## Calculated formation energy, density, band gap and mean nearest-neighbour distance of crystals of space group P2_1/m that contain nitrogen

The values below are formation energy, density, band gap and mean nearest-neighbour distance of 16 crystals of space group P2_1/m that contain nitrogen, computed with PBEsol as implemented in Quantum ESPRESSO.

```json
[
  {"crystal": "GeSn2N4", "formation energy (eV/atom)": 0.1005, "density (g/cm³)": 5.7, "band gap (eV)": 0.6, "mean nearest-neighbour distance (Å)": 1.923},
  {"crystal": "Ga2InN3", "formation energy (eV/atom)": -0.0688, "density (g/cm³)": 6.6, "band gap (eV)": 0.0, "mean nearest-neighbour distance (Å)": 1.969},
  {"crystal": "HfSn2N4", "formation energy (eV/atom)": -0.4082, "density (g/cm³)": 6.8, "band gap (eV)": 0.9, "mean nearest-neighbour distance (Å)": 2.041},
  {"crystal": "Si2SnN4", "formation energy (eV/atom)": -0.6983, "density (g/cm³)": 4.4, "band gap (eV)": 2.2, "mean nearest-neighbour distance (Å)": 1.772},
  {"crystal": "Nb2CrMoN2", "formation energy (eV/atom)": -0.9173, "density (g/cm³)": 8.7, "band gap (eV)": 0.0, "mean nearest-neighbour distance (Å)": 2.091},
  {"crystal": "BaCSIN", "formation energy (eV/atom)": -0.9493, "density (g/cm³)": 4.1, "band gap (eV)": 3.3, "mean nearest-neighbour distance (Å)": 2.066},
  {"crystal": "BaCSNCl", "formation energy (eV/atom)": -1.1393, "density (g/cm³)": 3.4, "band gap (eV)": 3.9, "mean nearest-neighbour distance (Å)": 1.992},
  {"crystal": "TaNb3N4", "formation energy (eV/atom)": -1.1990, "density (g/cm³)": 10.2, "band gap (eV)": 0.0, "mean nearest-neighbour distance (Å)": 2.133},
  {"crystal": "ZrNbMoN3", "formation energy (eV/atom)": -1.2710, "density (g/cm³)": 8.4, "band gap (eV)": 0.0, "mean nearest-neighbour distance (Å)": 2.174},
  {"crystal": "Sc2InN3", "formation energy (eV/atom)": -1.3239, "density (g/cm³)": 5.9, "band gap (eV)": 1.2, "mean nearest-neighbour distance (Å)": 2.222},
  {"crystal": "LaCN2Cl", "formation energy (eV/atom)": -1.3325, "density (g/cm³)": 4.6, "band gap (eV)": 3.3, "mean nearest-neighbour distance (Å)": 1.844},
  {"crystal": "HfTaNbN3", "formation energy (eV/atom)": -1.4615, "density (g/cm³)": 12.6, "band gap (eV)": 0.0, "mean nearest-neighbour distance (Å)": 2.172},
  {"crystal": "ZrHfCN", "formation energy (eV/atom)": -1.5229, "density (g/cm³)": 10.2, "band gap (eV)": 0.0, "mean nearest-neighbour distance (Å)": 2.279},
  {"crystal": "Sc3AlN4", "formation energy (eV/atom)": -1.8574, "density (g/cm³)": 4.3, "band gap (eV)": 0.2, "mean nearest-neighbour distance (Å)": 2.158},
  {"crystal": "Zr2TiN3", "formation energy (eV/atom)": -1.9276, "density (g/cm³)": 6.9, "band gap (eV)": 0.0, "mean nearest-neighbour distance (Å)": 2.181},
  {"crystal": "YSc2N3", "formation energy (eV/atom)": -1.9816, "density (g/cm³)": 5.0, "band gap (eV)": 0.0, "mean nearest-neighbour distance (Å)": 2.247}
]
```

Where the mean nearest-neighbour distance is larger, the formation energy is usually lower. Nb2CrMoN2 has a larger mean nearest-neighbour distance than LaCN2Cl (2.091 Å against 1.844 Å), yet its formation energy is higher: -0.9173 eV/atom against -1.3325 eV/atom. The mean nearest-neighbour distance ranges from 1.772 Å for Si2SnN4 to 2.279 Å for ZrHfCN.

With PBEsol, calculated band gaps usually come out smaller than measured values.